**Crystals that contain gallium: volume per atom and elastic constant C44**

Here are 12 crystals that contain gallium, each with its volume per atom and elastic constant C44. The numbers come from calculations with PET-MAD-S 1.6, run in UPET.

<table>
<tr><th>crystal</th><th>volume per atom (Å³)</th><th>C44 (GPa)</th></tr>
<tr><td>Y2GaInSe6 (P-3m1)</td><td>28.904</td><td>12.96</td></tr>
<tr><td>ScGaAu (P6_3mc)</td><td>18.461</td><td>46.30</td></tr>
<tr><td>LiSc2Ga2 (P4/mbm)</td><td>19.419</td><td>57.43</td></tr>
<tr><td>GaW4Se8 (F-43m)</td><td>20.592</td><td>55.07</td></tr>
<tr><td>YSc2Ga2N5 (R-3m)</td><td>11.143</td><td>85.65</td></tr>
<tr><td>NbGaS4 (R-3m)</td><td>19.238</td><td>21.44</td></tr>
<tr><td>AlGaTlSb3 (P3m1)</td><td>31.798</td><td>19.08</td></tr>
<tr><td>K2Mg3Ga3 (R3m)</td><td>23.349</td><td>7.56</td></tr>
<tr><td>ZrGa3Ir4 (Im-3m)</td><td>15.004</td><td>79.06</td></tr>
<tr><td>BaNaGaF6 (P312)</td><td>16.069</td><td>31.80</td></tr>
<tr><td>Ga5InSb6 (P3m1)</td><td>29.912</td><td>23.29</td></tr>
<tr><td>AlGa2AsP2 (P3m1)</td><td>21.169</td><td>40.00</td></tr>
</table>

As a rule, the volume per atom is smaller where the elastic constant C44 is higher. LiSc2Ga2 and BaNaGaF6 break the pattern. The elastic constant C44 of LiSc2Ga2, 57.43 GPa, is higher than the 31.80 GPa of BaNaGaF6. Even so, its volume per atom is larger: 19.419 Å³ against 16.069 Å³. Crystals that contain scandium number 3 here. They have a mean elastic constant C44 of 63.13 GPa, while the others have one of 32.25 GPa. YSc2Ga2N5 has the highest elastic constant C44 in the table. The lowest belongs to K2Mg3Ga3.